**Computed defect formation energy, outward shift of the neighbours, density of states near the Fermi level and maximum shift of a host atom across point defects in crystals that contain carbon**

Calculated defect formation energy, outward shift of the neighbours, density of states near the Fermi level and maximum shift of a host atom for 11 point defects in crystals that contain carbon (r2SCAN, the unnamed code).

```
crystal    crystal structure                                            defect  defect formation energy (eV)  mean outward shift of neighbours (Å)  DOS within 0.4 eV of the Fermi level (states/eV per atom)  max. shift of a host atom (Å)
WSiC2                   P3m1         W vacancy (site 2 of 3), cell of 47 atoms                          2.40                                 0.114                                                       0.33                           0.16
HfTa4C5                 R-3m                      Hf vacancy, cell of 39 atoms                          5.99                                 0.063                                                       0.26                           0.10
LaB5C                   P4mm         B vacancy (1-fold site), cell of 55 atoms                          0.74                                 0.063                                                       0.17                           0.16
Ti7TaC4                  R3m        Ti vacancy (site 3 of 3), cell of 23 atoms                          4.62                                 0.053                                                       0.55                           0.08
Ta2NbC3                P-3m1                      Nb vacancy, cell of 23 atoms                          4.17                                 0.037                                                       0.26                           0.12
Zr2W2C3                  R3m         W vacancy (site 1 of 2), cell of 27 atoms                          3.34                                 0.036                                                       0.33                           0.26
Nb2W2CN3                  Pm         N vacancy (site 1 of 3), cell of 23 atoms                          3.41                                −0.006                                                       0.29                           0.12
Ti4Al2WC3                R3m  W-on-Ti antisite (site 3 of 4), cell of 40 atoms                          1.00                                −0.008                                                       0.37                           0.04
Si3C                    Imm2                       C vacancy, cell of 39 atoms                          1.20                                −0.182                                                       0.10                           1.24
Si4Ge3C                P-43m                C-on-Si antisite, cell of 64 atoms                          2.64                                −0.310                                                       0.07                           0.31
Si2GeSnC2               P3m1        Ge vacancy (site 2 of 2), cell of 47 atoms                         −0.53                                −0.544                                                       0.08                           1.87
```

The Ge vacancy in Si2GeSnC2 has the largest maximum shift of a host atom, at 1.87 Å. The W-on-Ti antisite in Ti4Al2WC3 has the smallest, at 0.04 Å. In crystals whose maximum shift of a host atom is larger, the density of states near the Fermi level is mostly lower. The trend fails for the W vacancy in WSiC2 and the Hf vacancy in HfTa4C5. Although the maximum shift of a host atom of the W vacancy in WSiC2 is larger (0.16 Å, against 0.10 Å), its density of states near the Fermi level is higher, at 0.33 states/eV per atom against 0.26 states/eV per atom. For the 4 entries that contain silicon, the mean maximum shift of a host atom comes to 0.90 Å, against 0.13 Å for the others.

The defect energies are for neutral defects, with atoms exchanged with the pure elements.